Tabulated volume per atom and formation energy for crystals of space group P3m1

For 10 crystals of space group P3m1, the volume per atom and formation energy were calculated with LDA in SIESTA, and the results are collected in the following table. The column of mean atomic masses is derived from the formulae and does not depend on the calculations.

```
crystal,volume per atom (Å³),formation energy (eV/atom),mean atomic mass (u)
Al3PN2,12.922,-1.157,23.32
Al3SbN2,14.876,-1.062,38.45
Al3AsN2,13.335,-1.048,30.65
NbMoTeSe3,21.371,-0.671,92.23
Ga4TeSe2S,23.988,-0.532,74.56
GeSnSeS3,21.106,-0.363,61.08
Hg4Te2SeS,30.586,-0.125,146.07
MgAg,17.779,-0.078,66.09
GeTeSe,24.181,-0.046,93.07
SiGe2Sn,24.677,0.086,73.01
```

A tendency is seen for the mean atomic mass to increase with the volume per atom: crystals with a larger volume per atom mostly show a higher mean atomic mass. Comparison of SiGe2Sn with NbMoTeSe3 shows a departure from this pattern. The volume per atom of SiGe2Sn is larger (24.677 Å³ compared with 21.371 Å³), whereas its mean atomic mass is lower (73.01 u compared with 92.23 u). Averaged over the 3 crystals that contain aluminium, the volume per atom amounts to 13.711 Å³. For the rest of the table the corresponding mean is 23.384 Å³. Among the crystals listed, Hg4Te2SeS has the largest volume per atom, at 30.586 Å³, whereas the smallest volume per atom, 12.922 Å³, belongs to Al3PN2.